Using VASP at the SCAN level, I obtained the minimum direct gap and electron affinity of 20 films that contain indium, as listed below. Before these calculations, I relaxed the crystal structures with r2SCAN.

| crystal | crystal structure | film | minimum direct gap (eV) | electron affinity (eV) |
|---|---|---|---|---|
| ScInO3(0001) | R-3 | 19.1 Å | 3.435 | 3.0 |
| Sc2InN3(10-10) | P-3m1 | 8.4 Å | 0.459 | 3.4 |
| In2AsP(11-20) | R3m | 4.2 Å | 1.986 | 3.5 |
| Al3InN4(010) | Cm | 8.0 Å | 1.915 | 3.7 |
| ScInN2(110) | P4/mmm | 9.1 Å | 0.820 | 3.7 |
| InSb(11-20) | wurtzite | 9.2 Å | 1.093 | 3.8 |
| GaInSb2(11-20) | R3m | 9.1 Å | 0.878 | 4.0 |
| Al2InSb3(11-20) | P3m1 | 8.9 Å | 1.342 | 4.0 |
| In3SbAsP(100) | Imm2 | 8.9 Å | 0.793 | 4.0 |
| In3SbAs2(100) | I-4m2 | 8.8 Å | 0.763 | 4.0 |
| LiInSe2(010) | Pna2_1 | 12.6 Å | 2.244 | 4.1 |
| Ga2InSb3(100) | I-4m2 | 8.9 Å | 0.530 | 4.1 |
| AlIn2AsP2(010) | Cm | 10.3 Å | 1.662 | 4.1 |
| Ga2InAs3(010) | Imm2 | 18.7 Å | 0.761 | 4.3 |
| CuInS2(110) | I-42d | 7.8 Å | 0.941 | 4.3 |
| AlIn2As2P(010) | Imm2 | 6.2 Å | 1.204 | 4.4 |
| InAlSb2(11-20) | P3m1 | 6.7 Å | 1.096 | 4.5 |
| InAgS2(010) | Pna2_1 | 8.2 Å | 1.605 | 4.5 |
| InAgSe2(110) | I-42d | 10.7 Å | 1.267 | 4.6 |
| InN(10-10) | wurtzite | 12.3 Å | 0.311 | 5.0 |

Knowing the electron affinity of a crystal in this table tells me little about its minimum direct gap. Among these crystals, the electron affinity of InN(10-10) is largest, at 5.0 eV, while that of ScInO3(0001) is smallest, at 3.0 eV. The mean electron affinity is 3.4 eV among the 3 crystals that contain scandium and 4.2 eV among the others.